### Results for crystals of space group R-3m: band gap, volume per atom and effective electron mass

Using GPAW at the LDA level, we calculated the band gap, volume per atom and effective electron mass of 11 crystals of space group R-3m. The table summarizes the results.

| crystal | band gap (eV) | volume per atom (Å³) | electron mass (mₑ) |
|---|---|---|---|
| NaCoO2 | 0.818 | 8.96 | 1.05 |
| ZnGeN2 | 0.747 | 9.20 | 0.44 |
| CaMgO2 | 4.288 | 11.05 | 0.68 |
| NaScO2 | 4.020 | 11.11 | 1.05 |
| Li4NCl | 1.623 | 11.94 | 0.41 |
| BaSrZnMoO6 | 2.068 | 12.28 | 1.43 |
| Li4IN | 1.619 | 14.80 | 0.37 |
| LuAgO2 | 2.290 | 14.84 | 0.53 |
| RbKPb2O3 | 1.355 | 21.84 | 0.28 |
| KBiS2 | 1.360 | 25.54 | 0.23 |
| Ba2PCl | 0.827 | 32.77 | 0.40 |

In most cases, the volume per atom is smaller where the effective electron mass is larger. Compared with ZnGeN2, BaSrZnMoO6 has a larger effective electron mass, 1.43 mₑ against 0.44 mₑ, and nevertheless a larger volume per atom, 12.28 Å³ against 9.20 Å³. LuAgO2 and Li4NCl break the trend as well: the effective electron mass of LuAgO2 is larger (0.53 mₑ against 0.41 mₑ), while its volume per atom is larger (14.84 Å³ against 11.94 Å³). For the 6 crystals that contain oxygen, the effective electron mass averages 0.84 mₑ, compared with 0.37 mₑ for the rest. The largest effective electron mass belongs to BaSrZnMoO6 (1.43 mₑ), the smallest to KBiS2 (0.23 mₑ).